Calculations with WC, run in GPAW 26.7.0, gave the maximum atomic spin moments of 14 crystals of space group Fm-3m, which are listed in the table. Before these calculations, the structures were relaxed with PBEsol. No calculation was needed for the mean atomic mass, which followed from the formula.

| crystal | mean atomic mass (u) | max. spin moment of an atom (μB) |
|---|---|---|
| Zr3V | 81.2 | 1.6 |
| FeNi3 | 58.0 | 2.7 |
| Sr2CuTeO6 | 46.2 | 0.0 |
| Cs2NaMnF6 | 45.8 | 3.6 |
| CeTl3F6 | 86.7 | 0.6 |
| Sr2TiReO6 | 50.5 | 0.0 |
| Sr2CuWO6 | 51.9 | 0.6 |
| Na2ReCl6 | 49.4 | 2.1 |
| Cs3CeF6 | 65.3 | 0.9 |
| Cs2NaFeF6 | 45.9 | 4.1 |
| Fe3Ni | 56.6 | 2.6 |
| K2ReCl6 | 53.0 | 2.1 |
| Fe3Rh | 67.6 | 2.7 |
| Sr2CoWO6 | 51.4 | 2.6 |

In this table, the maximum atomic spin moment and the mean atomic mass showed no clear relation. We compared the 3 crystals that contain sodium with the rest: their mean maximum atomic spin moment was 3.3 μB, compared with 1.5 μB for the others. Whether all of these crystals can be made was not settled by these calculations. Some of them exist only on paper.